### Maximum atomic spin moment and maximum gap near the Fermi level for point defects in crystals that contain selenium

We calculated maximum atomic spin moment and maximum gap near the Fermi level for 12 point defects in crystals that contain selenium. The method was PBE. The program was CP2K. The results are listed below. The structures used here come from an earlier relaxation with r2SCAN.

```
crystal	crystal structure	defect	max. spin moment of an atom (μB)	max. gap near the Fermi level (eV)
Cd4SeS3	Pmm2	Mn-doped, cell of 32 atoms	4.68	0.76
Sc2MnSe4	spinel	Sc vacancy, cell of 27 atoms	4.55	0.36
Na2SeO4	Fddd	Se vacancy, cell of 27 atoms	1.50	2.05
CaSeO4	I4_1/a	N-doped, cell of 24 atoms	0.89	1.78
KNaSe	half-Heusler	As-doped, cell of 24 atoms	0.89	1.11
RbCa2AsSe	I-4m2	P-doped, cell of 25 atoms	0.77	0.21
Tl3AsSe3	R3m	As-on-Se antisite, cell of 28 atoms	0.51	0.37
WMoSe2S2	–	Bi-doped, sheet, cell of 36 atoms	0.28	1.18
WSeS	–	14.3% Bi, sheet	0.25	1.47
TaCu3Se4	P-43m	Ta vacancy, cell of 31 atoms	0.20	1.11
LaCuSeO	P4/nmm	Cu-on-Se antisite, cell of 32 atoms	0.18	0.78
Zn3TeSeS	P3m1	Zn vacancy (next to 1 S and 3 Se), cell of 35 atoms	0.00	0.83
```

- No clear trend links maximum atomic spin moment and maximum gap near the Fermi level in these data.
- For the 3 crystals that contain oxygen, the maximum gap near the Fermi level averages 1.54 eV. For all others it averages 0.82 eV.
- The maximum gap near the Fermi level ranges from 0.21 eV for P-doped RbCa2AsSe to 2.05 eV for the Se vacancy in Na2SeO4.